### Computed band gap, effective electron mass and formation energy of crystals of space group I-42m

Calculated values of band gap, effective electron mass and formation energy follow for 8 crystals of space group I-42m. Method: PBE. Program: VASP 6.6.1.

```
crystal,band gap (eV),electron mass (mₑ),formation energy (eV/atom)
Li2Cu2SnS4,0.4,0.13,-0.50
LiLaSn2O6,1.9,0.30,-2.06
LaAl2BiO6,2.5,0.31,-2.69
HfCu4S4,1.5,0.34,-0.60
GaInTl2Se4,0.7,0.39,-0.54
Sr3Li4PbN4,0.7,1.13,-0.36
LaScAl2O6,3.1,1.41,-3.19
Na3VO4,3.8,2.32,-2.17
```

The formation energy ranges from -3.19 eV/atom for LaScAl2O6 to -0.36 eV/atom for Sr3Li4PbN4. In most cases, a higher formation energy goes with a smaller band gap. Sr3Li4PbN4 and Li2Cu2SnS4 do not fit. With -0.36 eV/atom against -0.50 eV/atom, Sr3Li4PbN4 has the higher formation energy. Its band gap, 0.7 eV, is nonetheless larger than that of Li2Cu2SnS4, 0.4 eV. The 4 crystals that contain oxygen have a mean formation energy of -2.53 eV/atom. The others average -0.50 eV/atom.

Whether each of these crystals can actually be made is not shown by these calculations. Some are known only on paper.